**Crystals that contain phosphorus: mean nearest-neighbour distance, minimum direct gap and maximum zone-centre phonon frequency without LO shift**

Listed: mean nearest-neighbour distance, minimum direct gap and maximum zone-centre phonon frequency without LO shift of 9 crystals that contain phosphorus. All values were calculated with PBE+D3 in SIESTA.

| crystal | mean nearest-neighbour distance (Å) | minimum direct gap (eV) | max. phonon at Γ, no LO shift (cm⁻¹) |
|---|---|---|---|
| Ga2AsP (P3m1) | 2.42 | 0.81 | 351 |
| GaP (zinc blende) | 2.38 | 1.79 | 352 |
| Mg2PCl (R3m) | 2.48 | 0.28 | 401 |
| Al2InAsP2 (I-4m2) | 2.44 | 1.80 | 421 |
| Al2AsP (R3m) | 2.41 | 2.22 | 422 |
| Al3As2P (Imm2) | 2.41 | 1.63 | 423 |
| Al2BAsP2 (I-4m2) | 2.25 | 0.84 | 633 |
| BP (wurtzite) | 1.97 | 2.76 | 822 |
| B2PN (Amm2) | 1.57 | 1.31 | 1395 |

A tendency is seen for the mean nearest-neighbour distance to be smaller in crystals whose maximum zone-centre phonon frequency without LO shift is higher. An exception is Mg2PCl: its maximum zone-centre phonon frequency without LO shift is higher than that of Ga2AsP (401 cm⁻¹ against 351 cm⁻¹), yet its mean nearest-neighbour distance is larger (2.48 Å against 2.42 Å). A further exception is found for Al2InAsP2 and GaP: Al2InAsP2 has the higher maximum zone-centre phonon frequency without LO shift (421 cm⁻¹ against 352 cm⁻¹), yet its mean nearest-neighbour distance is larger than that of GaP (2.44 Å against 2.38 Å). The maximum zone-centre phonon frequency without LO shift ranges from 351 cm⁻¹ for Ga2AsP to 1395 cm⁻¹ for B2PN. Split by whether they contain boron, the crystals give mean maximum zone-centre phonon frequencies without LO shift of 950 cm⁻¹ (3 crystals) and 395 cm⁻¹ (the rest).